# Comparing shear modulus and transverse speed of sound across crystals that contain rhodium

The table below lists the shear modulus and transverse speed of sound of 9 crystals that contain rhodium, and every value in it was calculated with PBEsol in CP2K.

| crystal | structure | shear modulus (GPa) | transverse speed of sound (km/s) |
|---|---|---|---|
| RhRu3 | P-6m2 | 187.01 | 3.9 |
| Al2RhRu | P4/mmm | 121.83 | 3.9 |
| HfRh3B | Pm-3m | 112.46 | 3.0 |
| MnRh | CsCl type | 96.72 | 3.1 |
| Rh2As | antifluorite | 80.40 | 2.8 |
| LaRh3B | Pm-3m | 73.97 | 2.7 |
| MgRh | CsCl type | 58.22 | 2.9 |
| Rh2Sb | antifluorite | 49.79 | 2.2 |
| RhSn2 | fluorite | 27.89 | 1.8 |

There is a clear trend between the shear modulus and the transverse speed of sound. On the whole, the crystals with a higher shear modulus also show a higher transverse speed of sound. We should not expect the rule to hold for every pair. For HfRh3B and MnRh, the shear modulus values are 112.46 GPa and 96.72 GPa, so HfRh3B has the higher one, but the transverse speed of sound values are 3.0 km/s and 3.1 km/s, and the transverse speed of sound of HfRh3B is lower.